## Calculated work function and density of states near the Fermi level of films with (10-10) faces that contain aluminium

For 8 films with (10-10) faces that contain aluminium I computed work function and density of states near the Fermi level at the PBE level in SIESTA. The table gives the values. Before these calculations, I had relaxed the crystal structures with PBEsol.

| crystal | crystal structure | film | work function (eV) | DOS within 0.2 eV of the Fermi level (states/eV per atom) |
|---|---|---|---|---|
| Li5Al4(10-10) | P-3m1 | 3.8 Å | 2.02 | 0.363 |
| Zr2AlC(10-10) | P6_3/mmc | 14.2 Å | 3.08 | 0.511 |
| HfAl2(10-10) | P6_3/mmc | 13.5 Å | 3.60 | 0.448 |
| Al(10-10) | hcp | 9.8 Å | 3.78 | 0.454 |
| Al2CdPt(10-10) | P-3m1 | 10.7 Å | 3.82 | 0.369 |
| AlCo(10-10) | R-3m | 4.6 Å | 4.04 | 0.717 |
| AlNi(10-10) | R-3m | 4.7 Å | 4.16 | 0.699 |
| Al3CoNi2(10-10) | P-3m1 | 14.0 Å | 4.21 | 0.613 |

- The highest density of states near the Fermi level in the table belongs to AlCo(10-10) (0.717 states/eV per atom), the lowest to Li5Al4(10-10) (0.363 states/eV per atom).
- In most cases I see a larger work function go along with a higher density of states near the Fermi level.
- Zr2AlC(10-10) and Al2CdPt(10-10) are an exception. Zr2AlC(10-10) has the higher density of states near the Fermi level (0.511 states/eV per atom against 0.369 states/eV per atom). Yet its work function is smaller, at 3.08 eV against 3.82 eV.